All entries in the table come from MACE-MPA-0 calculations in MACE 0.3.16 and give the surface energy and mean nearest-neighbour distance of 13 films that contain nitrogen.

```
crystal	crystal structure	film	surface energy (J/m²)	mean nearest-neighbour distance (Å)
TiN(110)	rock salt	6.0 Å	2.62	2.022
Y2Sc3N5(100)	C2/m	9.5 Å	2.49	2.180
Sc2AlN3(001)	Immm	9.2 Å	2.40	2.059
WMoN2(100)	Imm2	7.1 Å	2.13	2.090
GaAlN2(11-20)	R-3m	4.4 Å	2.09	2.020
TaVN2(11-20)	P-6m2	5.7 Å	1.86	1.979
AlGa2N3(100)	Cmc2_1	4.7 Å	1.68	1.858
ZrHfN2(110)	P4/mmm	4.6 Å	1.35	2.166
TiMoN2(11-20)	P-6m2	5.2 Å	1.17	2.017
Al2Ga2PN3(11-20)	P3m1	6.6 Å	0.98	1.923
NbN(110)	zinc blende	8.4 Å	0.98	1.997
CeHfN2(110)	P4/mmm	7.1 Å	0.87	2.310
Ti2NCl(10-10)	P-3m1	10.5 Å	0.67	2.164
```

Knowing the mean nearest-neighbour distance of a crystal here says little about its surface energy.